## Calculation of density, band gap, formation energy and lattice parameter a for crystals of space group P2 that contain selenium

The density, band gap, formation energy and lattice parameter a of 8 crystals of space group P2 that contain selenium have been calculated with PBE, using VASP. The results are collected in the following table.

```
crystal,density (g/cm³),band gap (eV),formation energy (eV/atom),a (Å)
TaVTe4Se4,6.7,0.00,-0.33,6.25
HfTi2VSe8,5.4,0.00,-0.85,6.57
Te5Se,5.8,0.26,0.00,5.81
AlCuMo2Se8,6.1,0.00,-0.27,5.59
SiSnSe4,4.2,0.94,-0.28,7.45
ZrHfGe2Se8,4.8,0.62,-0.61,6.61
HfSiGeSe6,3.6,0.69,-0.36,6.94
TiSiSe4,2.9,0.53,-0.47,7.13
```

The lowest density was calculated for TiSiSe4 and the highest for TaVTe4Se4, with values of 2.9 g/cm³ and 6.7 g/cm³ respectively. Crystals with a higher density tend to have a smaller lattice parameter a.

This tendency is not followed by TaVTe4Se4 and Te5Se. Although TaVTe4Se4 has the higher density (6.7 g/cm³, compared with 5.8 g/cm³ for Te5Se), its lattice parameter a of 6.25 Å is larger than the 5.81 Å of Te5Se. A mean density of 3.6 g/cm³ is found for the 3 crystals that contain silicon, compared with 5.8 g/cm³ for the rest. Densities calculated with PBE are usually slightly too low, since the volumes are usually slightly larger than measured ones.